The table below lists the band gap and ionisation energy of 9 films with (11-20) faces. I calculated all values with HSEsol in VASP. All calculations start from structures relaxed with another method, PBE.

| crystal | crystal structure | film | band gap (eV) | ionisation energy (eV) |
|---|---|---|---|---|
| BN(11-20) | wurtzite | 10.2 Å | 5.424 | 7.64 |
| MgZnSeS(11-20) | P3m1 | 8.1 Å | 3.538 | 6.82 |
| Si5Ge(11-20) | P3m1 | 3.9 Å, H-capped | 2.793 | 5.56 |
| HgCdSe2(11-20) | P3m1 | 6.6 Å | 2.067 | 6.33 |
| CdS(11-20) | NiAs type | 15.3 Å | 1.877 | 6.66 |
| InSb(11-20) | wurtzite | 9.4 Å | 1.447 | 5.22 |
| GaAlAs2(11-20) | R3m | 10.2 Å | 1.395 | 5.61 |
| GaIn2SbAs2(11-20) | P3m1 | 8.8 Å | 1.347 | 5.26 |
| GaInSb2(11-20) | R3m | 11.4 Å | 0.969 | 4.97 |

The ionisation energy ranges from 4.97 eV for GaInSb2(11-20) up to 7.64 eV for BN(11-20). As a rule, where the ionisation energy is higher, the band gap is larger too. Not every pair fits. The band gap of CdS(11-20) is smaller than that of Si5Ge(11-20) (1.877 eV against 2.793 eV), although the ionisation energy of CdS(11-20) is higher (6.66 eV against 5.56 eV). A mean ionisation energy of 5.15 eV holds for the 3 crystals that contain indium, and one of 6.44 eV for all others.